## Calculated formation energy, mean nearest-neighbour distance and maximum atomic spin moment of crystals of four elements

The table below lists the formation energy, mean nearest-neighbour distance and maximum atomic spin moment of 12 crystals of four elements, all calculated with PBEsol in VASP.

```json
[
  {"crystal": "Tl2FeGeTe4", "structure": "I-42m", "formation energy (eV/atom)": -0.0601, "mean nearest-neighbour distance (Å)": 2.80, "max. spin moment of an atom (μB)": 3.115},
  {"crystal": "Cr2AlSbSe6", "structure": "R3", "formation energy (eV/atom)": -0.4760, "mean nearest-neighbour distance (Å)": 2.54, "max. spin moment of an atom (μB)": 2.901},
  {"crystal": "ZrMn6Al3As3", "structure": "P-6m2", "formation energy (eV/atom)": -0.3613, "mean nearest-neighbour distance (Å)": 2.53, "max. spin moment of an atom (μB)": 1.990},
  {"crystal": "MnCo4Ni2Pt", "structure": "I4/mmm", "formation energy (eV/atom)": 0.0062, "mean nearest-neighbour distance (Å)": 2.50, "max. spin moment of an atom (μB)": 3.006},
  {"crystal": "Co2NiCuSn2", "structure": "Immm", "formation energy (eV/atom)": 0.0256, "mean nearest-neighbour distance (Å)": 2.48, "max. spin moment of an atom (μB)": 0.211},
  {"crystal": "Al3CoNiCu", "structure": "Pm", "formation energy (eV/atom)": -0.5128, "mean nearest-neighbour distance (Å)": 2.47, "max. spin moment of an atom (μB)": 0.374},
  {"crystal": "CoNiMo2Si2", "structure": "R-3m", "formation energy (eV/atom)": 0.0389, "mean nearest-neighbour distance (Å)": 2.37, "max. spin moment of an atom (μB)": 0.818},
  {"crystal": "ZrRuPb2O6", "structure": "I4/m", "formation energy (eV/atom)": -1.8195, "mean nearest-neighbour distance (Å)": 2.12, "max. spin moment of an atom (μB)": 1.353},
  {"crystal": "SrEuTi2O6", "structure": "P4/mmm", "formation energy (eV/atom)": -3.2958, "mean nearest-neighbour distance (Å)": 2.10, "max. spin moment of an atom (μB)": 6.455},
  {"crystal": "YScTi2O6", "structure": "P2_1/c", "formation energy (eV/atom)": -3.1500, "mean nearest-neighbour distance (Å)": 2.01, "max. spin moment of an atom (μB)": 0.766},
  {"crystal": "NbVCr2O8", "structure": "Pmmm", "formation energy (eV/atom)": -2.3176, "mean nearest-neighbour distance (Å)": 1.93, "max. spin moment of an atom (μB)": 2.450},
  {"crystal": "LiVPO5", "structure": "C2/m", "formation energy (eV/atom)": -2.3575, "mean nearest-neighbour distance (Å)": 1.64, "max. spin moment of an atom (μB)": 0.978}
]
```

There is a general tendency for the formation energy to be higher where the mean nearest-neighbour distance is larger. One exception concerns Cr2AlSbSe6 and CoNiMo2Si2. The mean nearest-neighbour distance is larger for Cr2AlSbSe6 (2.54 Å) than for CoNiMo2Si2 (2.37 Å), while the formation energy of Cr2AlSbSe6, at -0.4760 eV/atom, is lower than that of CoNiMo2Si2, at 0.0389 eV/atom. ZrRuPb2O6 and SrEuTi2O6 have almost the same mean nearest-neighbour distance (2.12 Å and 2.10 Å), but their formation energy differs clearly, at -1.8195 eV/atom and -3.2958 eV/atom. The mean nearest-neighbour distance is largest for Tl2FeGeTe4, at 2.80 Å, and smallest for LiVPO5, at 1.64 Å. Calculations of this kind do not show whether all of these crystals can actually be made, and some of them exist only on paper.